Using VASP at the rev-vdW-DF2 level, I obtained the minimum direct gap, density and volume per atom of 17 crystals that contain germanium, as listed below. I obtained the mean atomic mass from the formula of each crystal, not from the calculations.

```
crystal     structure  minimum direct gap (eV)  density (g/cm³)  volume per atom (Å³)  mean atomic mass (u)
MgGeO2           Amm2                    1.515            4.530                  11.8                 32.23
GeH2         P4_32_12                    1.511            3.240                  12.8                 24.88
MgGeO2           Pnma                    1.328            3.916                  13.7                 32.23
GeSnO3           C2/m                    1.168            5.775                  13.8                 47.87
Ga2Ge4O11         P-1                    1.746            4.072                  14.5                 35.64
ZnGeSn2O4        P4mm                    1.738            5.418                  16.8                 54.93
WSiGeO6            P2                    2.819            4.160                  16.9                 42.28
Ge3PbS4            Pm                    1.197            5.179                  22.2                 69.17
GeSn3S8          P2/m                    0.935            4.273                  22.2                 57.10
GeS2           P3_121                    1.813            3.314                  22.8                 45.58
Ge7SnSe6S2         Pm                    0.846            5.168                  23.4                 72.82
CdGe2Cl6        P-3m1                    2.718            3.420                  25.4                 52.26
GeBiSbSe4          Cm                    0.350            6.400                  26.7                102.75
GeSnTeSe          R3m                    0.359            5.974                  27.6                 99.48
Ge3PbTe4           Pm                    0.564            6.583                  29.5                116.94
GeSnI2Br2         R3m                    1.734            4.818                  34.7                100.82
GeI4            P-43m                    0.559            4.471                  43.1                116.05
```

The density is highest for Ge3PbTe4, with 6.583 g/cm³, and lowest for GeH2, with 3.240 g/cm³. In most cases, the crystal with the higher mean atomic mass also has the higher density. One counterexample is GeI4 compared with GeSnO3. Its mean atomic mass is higher (116.05 u versus 47.87 u), while its density is lower (4.471 g/cm³ versus 5.775 g/cm³). Although the atoms of GeI4 are heavier, GeI4 is the less dense of the two. The reason is its larger volume per atom, 43.1 Å³ compared with 13.8 Å³ for GeSnO3. A further exception is CdGe2Cl6 against MgGeO2 (Amm2): CdGe2Cl6 has the higher mean atomic mass (52.26 u versus 32.23 u), but its density is lower, at 3.420 g/cm³ compared with 4.530 g/cm³. More room per atom makes CdGe2Cl6 the less dense crystal, even with its heavier atoms: the volume per atom is 25.4 Å³ for CdGe2Cl6 and 11.8 Å³ for MgGeO2 (Amm2). The 3 crystals that contain selenium have a mean density of 5.847 g/cm³. For the others the mean is 4.512 g/cm³. Although Ge3PbTe4 and GeI4 have nearly equal mean atomic masses, 116.94 u and 116.05 u, their densities of 6.583 g/cm³ and 4.471 g/cm³ are clearly different.